The table below gives the ionisation energy, minimum direct gap and electron affinity of 7 single layers, as calculated with r2SCAN in VASP 6.6.1. The calculations were done on structures that had previously been relaxed with PBEsol.

<table>
<tr><th>crystal</th><th>ionisation energy (eV)</th><th>minimum direct gap (eV)</th><th>electron affinity (eV)</th></tr>
<tr><td>Bi2Sb2Te5S</td><td>5.2</td><td>1.1</td><td>4.3</td></tr>
<tr><td>BiSb3Se6</td><td>5.6</td><td>1.1</td><td>4.8</td></tr>
<tr><td>SnBr2</td><td>6.6</td><td>3.0</td><td>4.1</td></tr>
<tr><td>Zr2Se3S</td><td>6.7</td><td>1.3</td><td>5.6</td></tr>
<tr><td>GeSnS4</td><td>6.8</td><td>1.5</td><td>5.5</td></tr>
<tr><td>HfSnS4</td><td>6.9</td><td>1.4</td><td>6.2</td></tr>
<tr><td>CaMg2Br6</td><td>7.8</td><td>5.4</td><td>2.4</td></tr>
</table>

Averaged over the 4 crystals that contain sulfur, the minimum direct gap comes to 1.3 eV. The other crystals give a mean of 3.2 eV. A tendency can be seen for the minimum direct gap to be larger where the ionisation energy is higher. Against this tendency, HfSnS4 has a higher ionisation energy than SnBr2 (6.9 eV against 6.6 eV) and still a smaller minimum direct gap (1.4 eV against 3.0 eV).